The table below gives the transverse speed of sound, mean nearest-neighbour distance and minimum direct gap for 6 crystals with the rock-salt structure. All values were obtained from AM05 calculations carried out in SIESTA.

```
crystal	transverse speed of sound (km/s)	mean nearest-neighbour distance (Å)	minimum direct gap (eV)
NaH	3.696	2.4226	4.53
BaO	2.608	2.7689	2.04
LiH	7.491	2.0110	2.79
KH	2.665	2.8485	3.33
PbS	2.051	2.9777	0.42
PbSe	1.879	3.0848	0.42
```

The transverse speed of sound and the mean nearest-neighbour distance are inversely correlated: where the transverse speed of sound is higher, the mean nearest-neighbour distance is usually smaller. For KH and BaO the trend is reversed: KH has the higher transverse speed of sound of the two (2.665 km/s against 2.608 km/s), while its mean nearest-neighbour distance is larger (2.8485 Å against 2.7689 Å). The transverse speed of sound declines steadily along LiH 7.491 km/s, NaH 3.696 km/s, KH 2.665 km/s, a series in which one element descends through its group while the rest of the composition is unchanged. Of all entries, the transverse speed of sound is highest for LiH, at 7.491 km/s, and lowest for PbSe, at 1.879 km/s.